# Table of mean nearest-neighbour distance and basal-plane product of resistivity and mean free path for crystals that contain silicon

Below are 8 crystals that contain silicon. Their mean nearest-neighbour distance and basal-plane product of resistivity and mean free path were computed at the r2SCAN level with the unnamed plane-wave code.

```
crystal,structure,mean nearest-neighbour distance (Å),basal-plane product of resistivity and mean free path (×10⁻¹⁶ Ω m²)
MoSiC2,P-4m2,1.94,7.5
RuMoSiC,P3m1,2.24,7.5
TaSiC2,P-4m2,1.97,9.5
Ti2Mo2SiGe,P4mm,2.58,9.5
ZrRu2Si2,I4/mmm,2.49,16.1
HfCo2Si2,I4/mmm,2.35,16.8
BaAlSi,P-6m2,2.86,18.0
YRh2Si2,I4/mmm,2.53,19.8
```

- Next we compare the mean nearest-neighbour distance with the basal-plane product of resistivity and mean free path. Crystals with a larger mean nearest-neighbour distance mostly have a larger basal-plane product of resistivity and mean free path as well.
- An exception to the trend: Ti2Mo2SiGe has a larger mean nearest-neighbour distance than HfCo2Si2 (2.58 Å against 2.35 Å), but a smaller basal-plane product of resistivity and mean free path (9.5 ×10⁻¹⁶ Ω m² against 16.8 ×10⁻¹⁶ Ω m²).
- Split the table into two groups. The 3 crystals that contain molybdenum have a mean basal-plane product of resistivity and mean free path of 8.2 ×10⁻¹⁶ Ω m². The others have a mean of 16.0 ×10⁻¹⁶ Ω m².